The following data cover 17 films with (110) faces. For each, the table gives the ionisation energy, minimum direct gap and electron affinity, calculated with HSE03 in VASP. All structures were first relaxed with PBE. Only then were the listed properties calculated, with a different method.

| crystal | crystal structure | film | ionisation energy (eV) | minimum direct gap (eV) | electron affinity (eV) |
|---|---|---|---|---|---|
| RbKIBr(110) | P4/mmm | 3.5 Å | 6.20 | 4.66 | 1.5 |
| YScN2(110) | P4/mmm | 7.1 Å | 3.59 | 0.95 | 2.6 |
| AlN(110) | zinc blende | 9.3 Å | 6.39 | 3.82 | 2.9 |
| Li3As(110) | Fm-3m | 10.8 Å | 4.30 | 1.44 | 2.9 |
| MgO(110) | rock salt | 4.5 Å | 5.28 | 2.33 | 2.9 |
| ScInN2(110) | P4/mmm | 9.2 Å | 4.19 | 1.21 | 3.6 |
| BN(110) | zinc blende | 7.7 Å | 7.36 | 4.28 | 3.8 |
| Ga2SbP(110) | Pmn2_1 | 10.7 Å | 5.13 | 1.42 | 3.8 |
| GePbSe2(110) | P4/mmm | 14.9 Å | 4.60 | 0.77 | 3.8 |
| GaSb(110) | zinc blende | 13.2 Å | 4.76 | 1.04 | 3.9 |
| Mg2As2O7(110) | C2/m | 15.5 Å | 8.74 | 4.84 | 3.9 |
| InCuTe2(110) | I-42d | 8.9 Å | 5.18 | 1.26 | 3.9 |
| CdBiS2Br(110) | C2/m | 7.8 Å | 6.73 | 2.71 | 4.1 |
| InSb(110) | zinc blende | 18.8 Å | 4.77 | 0.64 | 4.1 |
| Sb4Te3Se3(110) | C2/m | 14.0 Å | 5.19 | 0.90 | 4.3 |
| TiS2(110) | Pca2_1 | 12.7 Å | 5.85 | 1.24 | 4.6 |
| ZnGeP2(110) | I-42d | 5.8 Å | 5.76 | 0.84 | 5.0 |

The largest minimum direct gap in the table belongs to Mg2As2O7(110) (4.84 eV). The smallest minimum direct gap belongs to InSb(110) (0.64 eV). The ionisation energy and the minimum direct gap tend to go together here. Where the ionisation energy is higher, the minimum direct gap is mostly larger as well. Compare ZnGeP2(110) with Li3As(110): the ionisation energy of ZnGeP2(110) is higher (5.76 eV against 4.30 eV), while its minimum direct gap is smaller (0.84 eV against 1.44 eV). This runs against the tendency. Another case that does not follow the tendency involves InSb(110) and YScN2(110). With 4.77 eV, the ionisation energy of InSb(110) is higher than the 3.59 eV of YScN2(110), while the minimum direct gap of InSb(110) is smaller, 0.64 eV against 0.95 eV.